The table below lists the ionisation energy, electron affinity and surface energy of 12 films with (110) faces, all of which I calculated with LDA in Quantum ESPRESSO.

| crystal | crystal structure | film | ionisation energy (eV) | electron affinity (eV) | surface energy (J/m²) |
|---|---|---|---|---|---|
| TaC(110) | zinc blende | 6.7 Å | 4.5 | 4.43 | 2.56 |
| PbSe(110) | rock salt | 8.7 Å | 4.8 | 3.91 | 0.46 |
| AlSb(110) | zinc blende | 15.2 Å | 5.0 | 4.55 | 0.71 |
| ZnTe(110) | zinc blende | 12.7 Å | 5.2 | 3.55 | 0.43 |
| InP(110) | zinc blende | 8.2 Å | 5.4 | 4.19 | 0.78 |
| CdTe(110) | zinc blende | 4.5 Å | 5.5 | 3.60 | 0.31 |
| GaCuSe2(110) | I-42d | 3.9 Å | 5.8 | 3.91 | 0.47 |
| RbKCl2(110) | P4/mmm | 6.3 Å | 6.2 | 1.44 | 0.17 |
| MgV2O6(110) | C2/m | 12.7 Å | 7.6 | 5.08 | 0.88 |
| HfO2(110) | rutile | 13.5 Å | 7.6 | 4.01 | 1.29 |
| Cs2NaScF6(110) | Fm-3m | 6.1 Å | 8.0 | 1.99 | 0.47 |
| SiO2(110) | C222_1 | 4.3 Å | 8.7 | 3.13 | 0.69 |

Where one crystal has a larger electron affinity than another, its surface energy is usually higher too. Compare PbSe(110) and SiO2(110). Although the electron affinity of PbSe(110) (3.91 eV) is larger than that of SiO2(110) (3.13 eV), the surface energy of PbSe(110) (0.46 J/m²) is lower than that of SiO2(110) (0.69 J/m²). Of the crystals listed, TaC(110) has the highest surface energy, 2.56 J/m², and RbKCl2(110) the lowest, 0.17 J/m².